VASP calculations with r2SCAN provided the maximum atomic spin moment, maximum gap near the Fermi level and outward shift of the neighbours of the 14 gallium vacancies in the table.

| crystal | crystal structure | defect | max. spin moment of an atom (μB) | max. gap near the Fermi level (eV) | mean outward shift of neighbours (Å) |
|---|---|---|---|---|---|
| Ga2B3N5 | Cm | Ga vacancy (site 2 of 2), cell of 29 atoms | 0.518 | 2.37 | 0.0 |
| CsGaS2 | C2/c | Ga vacancy, cell of 31 atoms | 0.338 | 2.15 | -0.1 |
| AlGaAg2S4 | I-4 | Ga vacancy, cell of 31 atoms | 0.246 | 1.84 | 0.0 |
| Al3Ga5N8 | P3m1 | Ga vacancy (site 5 of 5), cell of 47 atoms | 0.557 | 1.50 | 0.2 |
| ZnGaPS | R3m | Ga vacancy, cell of 27 atoms | 0.357 | 1.26 | 0.0 |
| Ga2Se3 | Cc | Ga vacancy (site 2 of 2), cell of 29 atoms | 0.239 | 1.24 | -0.3 |
| AlGa2P3 | Imm2 | Ga vacancy, cell of 29 atoms | 0.289 | 1.23 | 0.0 |
| AlGa2As3 | Cmc2_1 | Ga vacancy, cell of 35 atoms | 0.205 | 1.22 | -0.1 |
| Al2GaInN4 | P-42m | Ga vacancy, cell of 31 atoms | 0.458 | 1.19 | 0.3 |
| Al3Ga2P5 | Cm | Ga vacancy (site 1 of 2), cell of 29 atoms | 0.302 | 1.07 | 0.0 |
| GaAlAs2 | Cm | Ga vacancy (site 2 of 3), cell of 35 atoms | 0.194 | 1.07 | -0.1 |
| GaInN2 | R3m | Ga vacancy, cell of 27 atoms | 0.572 | 0.53 | 0.3 |
| Ga3InN4 | P3m1 | Ga vacancy (site 3 of 3), cell of 31 atoms | 0.574 | 0.35 | 0.2 |
| Ga5InN6 | Cm | Ga vacancy (site 4 of 5), cell of 23 atoms | 0.566 | 0.26 | 0.2 |

The maximum atomic spin moment and the outward shift of the neighbours tend to increase together across the table. The Ga vacancy in CsGaS2 departs from this tendency: its maximum atomic spin moment is larger than that of the Ga vacancy in AlGaAg2S4 (0.338 μB against 0.246 μB), yet its outward shift of the neighbours is smaller (-0.1 Å against 0.0 Å). The tendency is also not followed by the Ga vacancy in Ga3InN4 relative to the Ga vacancy in Al2GaInN4: with a larger maximum atomic spin moment (0.574 μB as opposed to 0.458 μB), the Ga vacancy in Ga3InN4 has a smaller outward shift of the neighbours (0.2 Å as opposed to 0.3 Å).